Here you find 18 films with (11-20) faces with their density of states near the Fermi level, surface energy and mean nearest-neighbour distance, each calculated with PBEsol in the unnamed plane-wave code.

| crystal | crystal structure | film | DOS within 0.2 eV of the Fermi level (states/eV per atom) | surface energy (J/m²) | mean nearest-neighbour distance (Å) |
|---|---|---|---|---|---|
| TiAlMoC(11-20) | P-3m1 | 4.5 Å | 0.77 | 2.8 | 2.196 |
| Al6Cu3Ir(11-20) | P3m1 | 8.3 Å | 0.28 | 1.5 | 2.452 |
| TiV3Al2C2(11-20) | P3m1 | 5.8 Å | 0.69 | 3.0 | 2.123 |
| SrAlGe(11-20) | P-6m2 | 10.7 Å | 0.45 | 0.9 | 2.761 |
| CdGeAsP(11-20) | R3m | 6.1 Å | 0.51 | 0.4 | 2.411 |
| TaNbC2(11-20) | P-6m2 | 5.6 Å | 0.27 | 2.3 | 2.073 |
| BaRu2O6(11-20) | P-31m | 7.9 Å | 0.47 | 0.8 | 1.925 |
| WSiC2(11-20) | R3m | 9.3 Å | 0.40 | 2.2 | 1.894 |
| Zr2CS(11-20) | P6_3/mmc | 5.1 Å | 0.47 | 2.4 | 2.316 |
| Ti2SeS(11-20) | P-6m2 | 6.6 Å | 0.77 | 1.2 | 2.382 |
| WN(11-20) | WC type | 9.9 Å | 0.45 | 2.1 | 2.134 |
| Sc2BiP(11-20) | P6_3/mmc | 7.6 Å | 0.69 | 1.2 | 2.631 |
| Ti6NO2(11-20) | P-31m | 10.2 Å | 1.09 | 2.8 | 2.027 |
| TaNbN(11-20) | P3m1 | 4.6 Å | 0.75 | 2.9 | 2.054 |
| W2SiC(11-20) | P-6m2 | 8.9 Å | 0.41 | 2.9 | 2.206 |
| Si3GeSn2C4(11-20) | R3m | 6.8 Å | 0.18 | 1.4 | 1.980 |
| AuPt(11-20) | WC type | 5.6 Å | 0.92 | 1.7 | 2.609 |
| CoCuSn2(11-20) | P-3m1 | 6.0 Å | 0.70 | 1.3 | 2.524 |

The density of states near the Fermi level ranges from 0.18 states/eV per atom for Si3GeSn2C4(11-20) up to 1.09 states/eV per atom for Ti6NO2(11-20). In this table the mean nearest-neighbour distance does not follow the density of states near the Fermi level in any clear way. The mean density of states near the Fermi level is 0.83 states/eV per atom for the 4 crystals that contain titanium and 0.50 states/eV per atom for the rest.